Calculations with GPAW at the r2SCAN+D3(BJ) level yielded the band gap and effective electron mass reported below for 8 crystals that contain chlorine. Structural relaxation preceded these calculations and was done with PBEsol.

| crystal | structure | band gap (eV) | electron mass (mₑ) |
|---|---|---|---|
| Cu4I3Cl | P-43m | 1.41 | 0.218 |
| Cu4BrCl3 | P3m1 | 1.02 | 0.252 |
| CsKInAgCl6 | F-43m | 1.42 | 0.296 |
| K4Br3Cl | Pm-3m | 5.29 | 0.401 |
| K2BrCl | P4/mmm | 5.44 | 0.415 |
| K4BrCl3 | Pm-3m | 5.65 | 0.431 |
| KCl | rock salt | 5.95 | 0.448 |
| SrCl2 | fluorite | 5.99 | 0.717 |

A larger band gap is mostly found in crystals whose effective electron mass is also larger. Not all pairs follow the trend. For Cu4BrCl3, the effective electron mass is larger than for Cu4I3Cl (0.252 mₑ against 0.218 mₑ), while the band gap of Cu4BrCl3 (1.02 eV) is smaller than that of Cu4I3Cl (1.41 eV). Of all entries, SrCl2 shows the largest effective electron mass, 0.717 mₑ, and Cu4I3Cl the smallest, 0.218 mₑ.